Point defects in crystals that contain antimony: density of states near the Fermi level and substitution energy

Here you will find calculated values of the density of states near the Fermi level and substitution energy for 14 point defects in crystals that contain antimony. The calculations were done with PBE in Quantum ESPRESSO 7.5.

| crystal | crystal structure | defect | DOS within 0.4 eV of the Fermi level (states/eV per atom) | substitution energy (eV) |
|---|---|---|---|---|
| Ti3Sb | Pm-3n | Pb-doped, cell of 32 atoms | 1.506 | 1.20 |
| TiCuSb | P6_3/mmc | Zr-doped, cell of 36 atoms | 0.946 | -0.36 |
| Hf5Sb4 | P6_3/mcm | W-doped, cell of 36 atoms | 0.620 | 2.43 |
| MnCoSb | half-Heusler | Ag-doped, cell of 24 atoms | 0.596 | 1.11 |
| LaAgPbSb | P4/nmm | Zn-doped, cell of 32 atoms | 0.551 | -0.13 |
| SbAsTe2Se | C2 | I-doped, cell of 30 atoms | 0.484 | 0.09 |
| In2SbAs | P4mm | Te-doped, cell of 32 atoms | 0.463 | 0.05 |
| NiSb2 | Pnnm | Pb-doped, cell of 24 atoms | 0.444 | 0.39 |
| AuSb2 | Pa-3 | Bi-doped, cell of 24 atoms | 0.431 | 0.08 |
| Cu3SbSe4 | I-42m | Si-doped, cell of 32 atoms | 0.411 | -0.79 |
| Cu4SbAs | P4mm | P-doped, +2.25% biaxial strain in the (001) plane, cell of 24 atoms | 0.329 | 0.14 |
| GaInSbP | R3m | Pb-doped, cell of 28 atoms | 0.183 | 0.85 |
| YSb | rock salt | La-doped, cell of 32 atoms | 0.157 | -0.08 |
| In3Sb2P | P3m1 | Sn-doped, cell of 24 atoms | 0.126 | 0.45 |

- Of all crystals in the table, W-doped Hf5Sb4 has the highest substitution energy (2.43 eV) and Si-doped Cu3SbSe4 the lowest (-0.79 eV).
- Comparing the density of states near the Fermi level with the substitution energy across the table, no clear pattern appears.
- Averaged over the 3 crystals that contain copper, the substitution energy is -0.34 eV. For the remaining crystals the mean is 0.59 eV.

All defects are treated as neutral. Their energies refer to atoms exchanged with the pure elements.